Minimum direct gaps calculated for crystals that contain yttrium

For this part of the report, 8 crystals that contain yttrium were calculated with PBE in ABINIT, and their minimum direct gaps are given in the table. The crystal structures used here had been relaxed beforehand with PBEsol. The mean atomic mass followed from the formula and was therefore not one of the calculated results.

```
crystal          mean atomic mass (u)  minimum direct gap (eV)
Y3AlO6 (R3)                        39                    4.782
Y2O3 (P-3m1)                       45                    4.699
Y2Br3Cl3 (Pm)                      65                    3.330
YScInN3 (P3m1)                     48                    2.049
Y2InN3 (P-3m1)                     56                    1.990
KYHf2Se6 (Amm2)                    96                    0.931
Y3GaN4 (P-43m)                     49                    0.449
YSc2AlN4 (P2/m)                    33                    0.269
```

Within this set of crystals, minimum direct gap and mean atomic mass showed no clear connection. The 4 crystals that contain nitrogen had a mean minimum direct gap of 1.189 eV, while the mean for the remaining crystals was 3.436 eV.